For 7 point defects in crystals that contain nitrogen, the maximum gap near the Fermi level and substitution energy were determined by calculation. The method was r2SCAN and the code was VASP.

| crystal | crystal structure | defect | max. gap near the Fermi level (eV) | substitution energy (eV) |
|---|---|---|---|---|
| AlBN2 | Pmc2_1 | Zn-doped, cell of 64 atoms | 4.7 | 3.62 |
| AlGa2In3N6 | Cm | Hg-doped, cell of 36 atoms | 0.4 | 4.70 |
| Sc4AlN5 | I4/m | Ti-doped, cell of 30 atoms | 0.6 | 0.43 |
| Sr6GaN5 | P6_3/mcm | C-doped, cell of 24 atoms | 0.6 | 3.05 |
| Zr3Ge3N8 | C2 | Ga-doped, cell of 28 atoms | 1.9 | 0.46 |
| PtN2 | Pa-3 | Sn-doped, cell of 24 atoms | 1.3 | 0.39 |
| YScInN3 | Imm2 | Sn-doped, cell of 54 atoms | 1.6 | 1.27 |

The maximum gap near the Fermi level is largest for Zn-doped AlBN2, at 4.7 eV, and smallest for Hg-doped AlGa2In3N6, at 0.4 eV. No clear relationship between the substitution energy and the maximum gap near the Fermi level emerges from this table.